## Distance to the site's neighbours and change in volume per atom of point defects in crystals that contain phosphorus

In the following table, 12 point defects in crystals that contain phosphorus are compared by their distance to the site's neighbours and change in volume per atom. These values come from calculations with r2SCAN in the unnamed plane-wave code.

```
crystal     crystal structure                                                               defect  mean distance to neighbours (Å)  change in volume (%)
Al6Sb3AsP2               Pmm2                                           Cd-doped, cell of 48 atoms                           2.7496                  0.53
Zr2As3P                    Pm                                                             12.5% Hf                           2.8187                 -0.27
Al2In2PN3                  Cm                                            S-doped, cell of 32 atoms                           2.3519                  4.15
AlP               zinc blende                                                             12.5% Te                           2.6660                  4.55
In3P2N                   P3m1                                           Si-doped, cell of 24 atoms                           2.5773                  4.28
K4PCl                    R-3m                                            C-doped, cell of 24 atoms                           3.1170                 -2.38
InTlP2                     Cm  Ge-doped, −2% biaxial strain in the (11-20) plane, cell of 36 atoms                           2.4080                 -0.26
GaP               zinc blende                                           Ru-doped, cell of 54 atoms                           2.2750                 -0.37
AlIn3P4                 P-43m                                           Hg-doped, cell of 32 atoms                           2.5494                  1.25
B3P2N                  Cmc2_1                                            S-doped, cell of 48 atoms                           1.8967                  2.45
GaAlP2                    R3m                                           In-doped, cell of 28 atoms                           2.5538                  1.51
Al2Ga4AsP5               Pmm2                                                             12.5% Cd                           2.5302                  1.78
```

Among these crystals, the distance to the site's neighbours is largest for C-doped K4PCl (3.1170 Å) and smallest for S-doped B3P2N (1.8967 Å). For this set of crystals, the distance to the site's neighbours does not follow the change in volume per atom in any obvious way. Taking only the 3 crystals that contain nitrogen, the mean distance to the site's neighbours comes out as 2.2753 Å, compared with 2.6297 Å for the remaining ones.